Below are 11 crystals of three elements with their density, mean nearest-neighbour distance, maximum zone-centre phonon frequency without LO shift and minimum optical phonon frequency. All values were calculated with PET-OMat-S using UPET.

```
crystal	density (g/cm³)	mean nearest-neighbour distance (Å)	max. phonon at Γ, no LO shift (cm⁻¹)	min. optical phonon at Γ (cm⁻¹)
V3CdN (Pm-3m)	7.1	2.18	630.9	128.3
Cu2BiS3 (P2_1/c)	5.4	2.28	405.3	31.1
In4AuPd (P4/mmm)	8.9	2.82	155.1	70.0
ScZnNi (Cmcm)	6.0	2.59	238.7	110.5
GaInAs2 (R3m)	5.2	2.54	232.2	42.0
NiAuSn8 (C222)	8.0	2.76	166.4	38.4
ScAgS2 (R3m)	4.3	2.52	353.4	21.1
Cs2SnBr6 (Fm-3m)	4.0	2.95	195.6	19.4
NbBC2 (P3m1)	5.1	1.84	726.2	-250.2
CdNi2O4 (I4_1/a)	6.1	1.97	630.2	110.5
Zr3CN2 (C2/m)	7.0	2.31	573.8	151.4
```

On the whole, a higher minimum optical phonon frequency goes along with a higher density in this table. ScZnNi doesn't follow this tendency: its minimum optical phonon frequency is higher than that of NiAuSn8 (110.5 cm⁻¹ against 38.4 cm⁻¹), yet its density is lower (6.0 g/cm³ against 8.0 g/cm³). The density ranges from 4.0 g/cm³ for Cs2SnBr6 up to 8.9 g/cm³ for In4AuPd.

The table uses negative numbers for imaginary frequencies. If one appears, the structure as shown is not a stable one.